**Net spin moment per atom outside the frozen 4f shells, volume per atom and formation energy of crystals that contain cobalt**

Here are 6 crystals that contain cobalt with their net spin moment per atom outside the frozen 4f shells, volume per atom and formation energy. The values come from PBE calculations run in VASP 6.6.1.

```
crystal	net moment per atom, without frozen 4f (μB)	volume per atom (Å³)	formation energy (eV/atom)
Pr5Co2Sb (I4/mcm)	0.00	27.14	-0.321
Ho6InCo2 (Immm)	0.00	24.75	-0.282
Tb4Ga16Co3 (P4/mmm)	0.00	17.66	-0.513
Ho4Ga16Co3 (P4/mmm)	0.00	17.46	-0.504
TbGa3Co (Pm-3m)	0.04	16.96	-0.486
TmCo2C (P6_222)	0.00	12.35	-0.277
```

I don't see any clear relation between volume per atom and formation energy in this table. The formation energy runs from -0.513 eV/atom for Tb4Ga16Co3 up to -0.277 eV/atom for TmCo2C. Averaged over the 3 crystals that contain gallium, the formation energy is -0.501 eV/atom. For the rest it is -0.293 eV/atom. With PBE, volumes typically come out slightly too large, and densities slightly too small as a result.